**Table of effective hole mass and minimum direct gap for crystals that contain tellurium**

Listed here are 13 crystals that contain tellurium with their effective hole mass and minimum direct gap. These are calculated values, obtained with MS2 in VASP, not measurements. All structures were first relaxed with r2SCAN. Only then were the listed properties calculated, with a different method.

\begin{tabular}{lrrr}
\hline
crystal & structure & hole mass (mₑ) & minimum direct gap (eV) \\
\hline
Cd6HgTe6Se & Cm & 0.15 & 0.59 \\
AlAgSnTe4 & I-4 & 0.26 & 1.11 \\
Mg4Te3Se & P-4m2 & 0.53 & 2.77 \\
Zn4Te2SeS & P3m1 & 0.31 & 0.60 \\
Zn6Te4SeS & C222 & 0.23 & 1.32 \\
Ca4Te3Se & P-4m2 & 1.54 & 2.99 \\
Ge3SnTe4 & Cm & 0.19 & 0.53 \\
Zn4Te3Se & P-4m2 & 0.23 & 1.36 \\
Cd6Te4SeS & C222 & 0.20 & 0.82 \\
Zn3Te2Se & Imm2 & 0.23 & 1.34 \\
MgCd6Te6Se & Cm & 0.23 & 1.09 \\
Zn5HgTe6 & Cm & 0.19 & 1.04 \\
ZnCd6Te6Se & Cm & 0.19 & 0.91 \\
\hline
\end{tabular}

Among these crystals the effective hole mass is largest for Ca4Te3Se and smallest for Cd6HgTe6Se, with values of 1.54 mₑ and 0.15 mₑ. As a rule, crystals with a larger effective hole mass also have a larger minimum direct gap, though the tendency is not strict. Zn4Te2SeS and Zn6Te4SeS show an exception. The effective hole mass is larger for Zn4Te2SeS (0.31 mₑ, against 0.23 mₑ for Zn6Te4SeS), yet the minimum direct gap of Zn4Te2SeS is smaller: 0.60 eV against 1.32 eV.